Calculated density of states near the Fermi level and work function for films that contain sulfur

GPAW calculations at the LDA level provide the density of states near the Fermi level and work function listed here for 8 films that contain sulfur. The crystal structures had been relaxed with PBE before these calculations.

| crystal | crystal structure | film | DOS within 0.2 eV of the Fermi level (states/eV per atom) | work function (eV) |
|---|---|---|---|---|
| NbPS(001) | Immm | 6.0 Å | 0.5 | 5.42 |
| MgHgS2(110) | P4/mmm | 16.3 Å | 0.2 | 5.15 |
| CuAsS(001) | Pnma | 10.9 Å | 0.4 | 5.12 |
| CoSbS(100) | Pmn2_1 | 9.1 Å | 0.7 | 5.05 |
| Ni3S2(10-11) | – | 8 Å, Ni at the surface | 0.6 | 4.98 |
| CrNi2S2(10-11) | – | 8 Å, Cr at the surface | 0.6 | 4.19 |
| TiS(11-20) | – | 8 Å, S at the surface | 0.9 | 4.02 |
| MgSnS2(110) | P4/mmm | 11.2 Å | 0.0 | 3.86 |

Of all entries, NbPS(001) has the largest work function, at 5.42 eV, and MgSnS2(110) the smallest, at 3.86 eV. Density of states near the Fermi level shows no clear dependence on work function here.